## Volume per atom and Poisson's ratio of crystals of space group I-4m2 that contain tin

This table records the volume per atom and Poisson's ratio obtained for 11 crystals of space group I-4m2 that contain tin. All values were calculated with PET-OMat-S in UPET.

| crystal | volume per atom (Å³) | Poisson's ratio |
|---|---|---|
| Si6SnC7 | 11.2 | 0.1744 |
| Si4Ge5Sn | 23.4 | 0.2241 |
| Ge4Sn | 26.4 | 0.2279 |
| Si4GeSn | 23.2 | 0.2336 |
| Si2Ge3Sn | 24.4 | 0.2338 |
| Si4Ge2SnC3 | 15.6 | 0.2563 |
| Ge5Sn2Pb3 | 32.1 | 0.2709 |
| Ge2SnPb2C | 27.3 | 0.2952 |
| Ni4CuAgSnSb | 14.1 | 0.3873 |
| Hf2SiSnO8 | 12.2 | 0.4289 |
| CaCoNiSn2 | 20.7 | 0.4371 |

Comparing Poisson's ratio with volume per atom for these crystals gave no clear tendency in either direction.